Distance to the site's neighbours and change in volume per atom for a set of point defects in crystals that contain zinc

The values of distance to the site's neighbours and change in volume per atom in this table are calculated, not measured. They come from rigid-ion Morse runs in LAMMPS for 16 point defects in crystals that contain zinc.

```
crystal     crystal structure                      defect  mean distance to neighbours (Å)  change in volume (%)
ZnSiO3                    R-3                    12.5% Sn                           1.9952                 3.307
TiZn2O4                P4_322  Zr-doped, cell of 28 atoms                           2.0682                 2.516
Mg2Zn3O5                  R3m                    11.1% Mn                           2.0652                 1.182
Zn2SiSnO6              P2_1/c  Ge-doped, cell of 40 atoms                           1.8861                 1.011
MgZnO2                   P3m1  Mn-doped, cell of 36 atoms                           2.0729                 0.957
ZnSi2SnO7                  C2  Ge-doped, cell of 33 atoms                           1.7202                 0.941
MgZnSi2O6                  R3  Ge-doped, cell of 40 atoms                           1.8727                 0.921
MgZn2O3                  P3m1                      25% Ni                           1.9754                 0.331
Mg3Zn5O8                 Amm2                      20% Ni                           1.9758                 0.241
Zn3CoO4                    Pm  Mg-doped, cell of 32 atoms                           1.9862                 0.229
ZnO               zinc blende  Ni-doped, cell of 54 atoms                           1.9729                 0.091
Zn2GeSnO6                  R3  Si-doped, cell of 40 atoms                           1.8637                −0.814
MgZnGe2O6                  R3  Si-doped, cell of 40 atoms                           1.8425                −0.867
ZnGeO3                   Pnma  Si-doped, cell of 40 atoms                           1.8426                −0.946
Mg3ZnGe2O8               R-3m  Si-doped, cell of 28 atoms                           1.6345                −1.581
Mg3ZnSn2O8               R-3m  Ge-doped, cell of 28 atoms                           1.7339                −2.409
```

The change in volume per atom and the distance to the site's neighbours tend to rise together. Some crystals do not follow this. Ge-doped ZnSi2SnO7 has a larger change in volume per atom than Ni-doped ZnO, at 0.941 % against 0.091 %. Yet its distance to the site's neighbours is smaller, at 1.7202 Å against 1.9729 Å. Ge-doped Zn2SiSnO6 too goes against the tendency when set beside Mg-doped Zn3CoO4. It has the larger change in volume per atom of the two, 1.011 % compared with 0.229 % for Mg-doped Zn3CoO4. Its distance to the site's neighbours, 1.8861 Å, is smaller than the 1.9862 Å found for Mg-doped Zn3CoO4. The change in volume per atom is largest for ZnSiO3 with 12.5% Sn, with 3.307 %. It is smallest for Ge-doped Mg3ZnSn2O8, with −2.409 %. The mean change in volume per atom is −1.052 % for the 4 crystals that contain germanium. It is 0.776 % for the remaining ones.